**Electron affinity, ionisation energy and band gap across films that contain oxygen**

The table below lists electron affinity, ionisation energy and band gap for 7 films that contain oxygen. All values were calculated with WC in SIESTA. I took structures that had already been relaxed with r2SCAN.

```
crystal,crystal structure,film,electron affinity (eV),ionisation energy (eV),band gap (eV)
LaYO3(10-10),R32,5.2 Å,1.3,3.82,2.57
Li2TiO3(010),C2/c,4.3 Å,3.7,5.88,2.13
LiTaO3(11-20),R3c,7.8 Å,3.8,6.89,3.07
Ba2YNbO6(110),Fm-3m,5.9 Å,2.0,4.81,2.76
SiO2(101),P4_12_12,4.1 Å,2.3,8.22,5.94
ScTaO4(010),P2/c,17.0 Å,2.8,6.75,3.95
ZrGeO4(001),I4_1/a,10.5 Å,3.6,7.32,3.73
```

- The largest band gap belongs to SiO2(101), with 5.94 eV. The smallest belongs to Li2TiO3(010), with 2.13 eV.
- Crystals with a larger band gap mostly have a higher ionisation energy as well. It is a tendency, not a strict rule.
- LaYO3(10-10) and Li2TiO3(010) go against this. LaYO3(10-10) has the larger band gap, 2.57 eV against 2.13 eV. Yet its ionisation energy is lower, 3.82 eV against 5.88 eV.